This table covers band gap, volume per atom and density for 7 crystals that contain iodine. The numbers come from calculations. They were run in GPAW 26.7.0 with PBEsol. The mean atomic mass is not a calculated result. It follows from the formula. Keep in mind that PBEsol usually gives band gaps that are too small compared with measurement.

```
crystal             band gap (eV)  mean atomic mass (u)  volume per atom (Å³)  density (g/cm³)
In2Sn2IBrO6 (Fmmm)          0.000                 64.15                 16.33             6.53
KAs4IO6 (P6/mmm)            2.439                 46.81                 18.50             4.20
CuTe2I (P2_1/c)             0.777                111.41                 30.27             6.11
InCuI4 (R-3m)               0.000                114.33                 33.51             5.67
ScPbSe2I (I-4m2)            0.862                107.40                 33.68             5.29
K2TeI3Cl3 (R3m)             1.766                 76.98                 36.99             3.46
Cs2NaScI6 (Fm-3m)           2.208                109.52                 41.64             4.37
```

The band gap tends to go against the density. Crystals whose density is higher mostly have a band gap that is smaller. An exception is KAs4IO6 compared with K2TeI3Cl3. Its density is higher: 4.20 g/cm³ versus 3.46 g/cm³. Its band gap is larger: 2.439 eV versus 1.766 eV.